### Debye temperature and lattice parameter a in crystals of space group P4_2/mnm

The table below lists the Debye temperature and lattice parameter a of 8 crystals of space group P4_2/mnm, all calculated with CHGNet 0.3.0 in the chgnet package.

| crystal | elastic Debye temperature (K) | a (Å) |
|---|---|---|
| In2MoO6 | 375.7 | 4.877 |
| SnO2 | 414.1 | 4.835 |
| HfO2 | 434.1 | 4.868 |
| Ga2MoO6 | 507.5 | 4.637 |
| GeO2 | 633.8 | 4.485 |
| Al2MoO6 | 674.7 | 4.532 |
| TiO2 | 707.5 | 4.650 |
| SiO2 | 990.0 | 4.228 |

Of all the crystals in the table, SiO2 has the highest Debye temperature, at 990.0 K, and In2MoO6 has the lowest, at 375.7 K. On the whole, the Debye temperature and the lattice parameter a move in opposite directions: where the Debye temperature is higher, the lattice parameter a is usually smaller.

The tendency does not hold everywhere. Compared with GeO2, TiO2 has a higher Debye temperature (707.5 K against 633.8 K) but a larger lattice parameter a (4.650 Å against 4.485 Å). Consider Al2MoO6 674.7 K, Ga2MoO6 507.5 K, In2MoO6 375.7 K. As one element is replaced by the next heavier member of its group, the Debye temperature decreases each time.